I calculated the Drude plasma energy and volume per atom for 17 crystals of space group I4mm with r2SCAN, using the unnamed code, and list the results below.

| crystal | Drude plasma energy (eV) | volume per atom (Å³) |
|---|---|---|
| SnSb | 6.9 | 30.4 |
| BaIn2AuGe | 4.3 | 26.0 |
| SnAs | 7.2 | 24.9 |
| BaAl2AuGe | 3.9 | 22.5 |
| SnP | 7.4 | 22.4 |
| LaGa3Pt | 4.7 | 20.1 |
| LaIrSi3 | 4.1 | 18.1 |
| LaRhSi3 | 4.2 | 18.0 |
| MgGa3Pt | 6.3 | 17.7 |
| TiAlAg | 3.8 | 16.3 |
| TiAlRu | 2.3 | 14.7 |
| Zr2NbCN2 | 6.5 | 11.9 |
| HfTaNbN3 | 7.6 | 11.1 |
| HfNbVN3 | 6.4 | 10.6 |
| Ti2NbC2N | 5.9 | 10.3 |
| TiTaNbN3 | 8.8 | 10.3 |
| TiNbVN3 | 6.5 | 9.7 |

The Drude plasma energy ranges from 2.3 eV for TiAlRu to 8.8 eV for TiTaNbN3. The volume per atom and the Drude plasma energy do not follow each other in any clear way here. BaAl2AuGe and SnP have nearly the same volume per atom (22.5 Å³ and 22.4 Å³) but clearly different Drude plasma energy (3.9 eV and 7.4 eV).